### Calculation of formation energy and net spin moment per atom for crystals that contain oxygen

This table contains 13 crystals that contain oxygen. Their formation energy and net spin moment per atom were computed in GPAW with PBE. The mean atomic mass in the table is not a result of the calculations but follows from the formula.

```
crystal     structure  formation energy (eV/atom)  net moment per atom (μB)  mean atomic mass (u)
Ba2TaFeO6      P4/mmm                      -2.531                      0.43                    61
ZrTiNi2O6          R3                      -2.125                      0.40                    35
TaNbV2O8           Pm                      -2.521                      0.33                    42
Zn4CoO5          Immm                      -1.107                      0.30                    40
CoNi2WO6           R3                      -1.197                      0.30                    46
TaNb2VO8          P-1                      -2.550                      0.29                    45
TiNbV2O8           Pm                      -2.575                      0.25                    31
LaTi2SbO6          R3                      -2.553                      0.20                    45
CaZrRu2O6         R32                      -1.849                      0.20                    43
HfTiTaNbO8       Cmm2                      -2.876                      0.16                    52
HfTi2NbO8        C222                      -2.999                      0.06                    41
TiFe2RuO6          R3                      -1.589                      0.00                    36
Mn4HgO8          C2/m                      -1.455                      0.00                    42
```

The values show no evident connection between the net spin moment per atom and the mean atomic mass. Some of these crystals exist only on paper, and calculations of this kind do not show whether all of them can be made.